A comparison of mean nearest-neighbour distance and density in crystals of space group P-62c

In the following table, 8 crystals of space group P-62c are compared by their mean nearest-neighbour distance and density. These values come from calculations with r2SCAN in VASP.

| crystal | mean nearest-neighbour distance (Å) | density (g/cm³) |
|---|---|---|
| Ca3Ag3AsP2 | 2.77 | 5.240 |
| V2WN3 | 2.10 | 9.949 |
| W3P2N | 2.37 | 13.159 |
| V2WC3 | 2.14 | 9.212 |
| BaAlBO3F2 | 1.73 | 4.484 |
| Mo3As2P | 2.51 | 8.315 |
| V2WP3 | 2.40 | 7.646 |
| W3PN2 | 2.26 | 14.332 |

Of the crystals in the table, Ca3Ag3AsP2 has the largest mean nearest-neighbour distance, at 2.77 Å, and BaAlBO3F2 has the smallest mean nearest-neighbour distance, at 1.73 Å. For this set of crystals, the density does not follow the mean nearest-neighbour distance in any obvious way. The density of W3P2N is 13.159 g/cm³ and that of V2WP3 is 7.646 g/cm³, a clear difference, even though their mean nearest-neighbour distance is nearly the same (2.37 Å and 2.40 Å).